Table of Debye temperature and Young's modulus for crystals of space group Cm

The following table gives calculated values of Debye temperature and Young's modulus for 10 crystals of space group Cm. All calculations used SevenNet-l3i5 and were run in SevenNet 0.13.0.

```
crystal     elastic Debye temperature (K)  Young's modulus (GPa)
Si5Ge6Pb                            299.1                  79.45
Zr2Si2SO7                           504.9                 134.28
MnFe2Ni2Pd                          326.1                 119.70
Hf2SiGe3N8                          453.7                 187.69
Al3GaInAs5                          298.2                  75.78
Mg2Zn3CdO6                          391.4                  98.82
LaTi2SbO6                           402.2                 118.76
Mg4Zn3O7                            625.1                 204.13
ZnSnO3                              303.4                  72.94
MgZnO2                              461.5                 111.92
```

Of all entries, Mg4Zn3O7 has the highest Debye temperature (625.1 K) and Al3GaInAs5 the lowest (298.2 K). The Debye temperature and the Young's modulus tend to rise together: where the Debye temperature is higher, the Young's modulus is usually higher too. Compare MgZnO2 and MnFe2Ni2Pd: the Debye temperature is 461.5 K for MgZnO2 and 326.1 K for MnFe2Ni2Pd, so MgZnO2 has the higher Debye temperature. Its Young's modulus, however, is lower: 111.92 GPa against 119.70 GPa. Split the table into the 3 crystals that contain magnesium and the rest. The mean Debye temperature is 492.7 K for the first group and 369.7 K for the second. The Debye temperature hardly separates Hf2SiGe3N8 (453.7 K) from MgZnO2 (461.5 K). The Young's modulus does: 187.69 GPa against 111.92 GPa.